## Calculated band gap, formation energy and volume per atom of crystals of space group Cm that contain oxygen

This table summarizes calculated values of band gap, formation energy and volume per atom for 11 crystals of space group Cm that contain oxygen. Each value comes from vdW-DF-C09, as implemented in SIESTA.

```
crystal	band gap (eV)	formation energy (eV/atom)	volume per atom (Å³)
Zn2CdO3	0.286	-1.46	13.18
Ba2SrTi3O9	1.988	-3.53	12.46
AlInO3	1.743	-2.35	11.13
Ca3NbVO8	3.509	-3.12	13.59
V3MoO8	0.000	-2.57	11.33
Al2GaInO6	2.278	-2.49	10.90
LaTi2SbO6	0.000	-2.93	12.16
Ta3NbN4O4	1.988	-2.23	13.46
MgZn2O3	1.571	-2.05	11.93
AlGaO3	2.915	-2.61	10.10
LaScTi2O6	0.000	-3.39	11.92
```

The mean band gap is 2.312 eV among the 3 crystals that contain aluminium and 1.168 eV among the remaining ones. Within this table, the band gap and the formation energy show no clear relation to each other.